### Table of effective hole mass and minimum direct gap for crystals that contain sodium

The effective hole mass and minimum direct gap below were calculated for 6 crystals that contain sodium with PBE, using VASP. Before these calculations, the crystal structures had been relaxed with PBEsol.

| crystal | structure | hole mass (mₑ) | minimum direct gap (eV) |
|---|---|---|---|
| Na2Si2O5 | I4_1/a | 5.77 | 4.17 |
| K2Na3I5 | I4/mmm | 1.18 | 3.66 |
| Na2TeO3 | Pma2 | 1.80 | 3.22 |
| NaLiTa2O6 | R32 | 2.33 | 3.11 |
| Na5LiS6 | Amm2 | 0.96 | 1.72 |
| Na3LiS4 | P-6m2 | 0.85 | 1.18 |

On the whole, the minimum direct gap is larger where the effective hole mass is larger. NaLiTa2O6 and K2Na3I5 are an exception. With 2.33 mₑ against 1.18 mₑ, NaLiTa2O6 has the larger effective hole mass, yet its minimum direct gap of 3.11 eV is smaller than the 3.66 eV of K2Na3I5. Na2Si2O5 has the largest minimum direct gap in the table, 4.17 eV, and Na3LiS4 the smallest minimum direct gap, 1.18 eV.